Below are 8 crystals that contain arsenic. The columns give their density and mean nearest-neighbour distance. These values come from SevenNet-l3i5 calculations in SevenNet. The mean atomic mass is a property of the formula. The calculations do not produce it.

\begin{tabular}{lrrr}
\hline
crystal & density (g/cm³) & mean nearest-neighbour distance (Å) & mean atomic mass (u) \\
\hline
Al2AsP (Pmc2\_1) & 3.0 & 2.4027 & 40.0 \\
Al3InAs2P2 (Pmm2) & 3.6 & 2.4443 & 50.9 \\
GaBAs2 (R3m) & 5.2 & 2.1953 & 57.6 \\
Al2GaAs3 (P3m1) & 4.1 & 2.4808 & 58.1 \\
Ga6As5P (Cm) & 4.9 & 2.4396 & 68.7 \\
Ga2In2SbAs3 (Cm) & 5.3 & 2.5778 & 89.5 \\
SrLaPd4As4 (C2/m) & 7.8 & 2.7046 & 95.2 \\
SrHg2As2 (P-3m1) & 7.8 & 2.8364 & 127.7 \\
\hline
\end{tabular}

Consider the 3 crystals that contain aluminium. On average their density is 3.6 g/cm³. The other crystals average 6.2 g/cm³. Crystals with a higher density mostly have a higher mean atomic mass as well. This is a tendency, not a strict rule. Compare GaBAs2 with Al2GaAs3. The density is higher for GaBAs2, at 5.2 g/cm³ against 4.1 g/cm³. The mean atomic mass of GaBAs2, 57.6 u, is nevertheless lower than that of Al2GaAs3, 58.1 u. Compare Al2GaAs3 with GaBAs2. Each atom of Al2GaAs3 occupies 23.651 Å³. Each atom of GaBAs2 occupies 18.549 Å³. This difference more than makes up for the heavier atoms of Al2GaAs3. It is the reason Al2GaAs3 is less dense.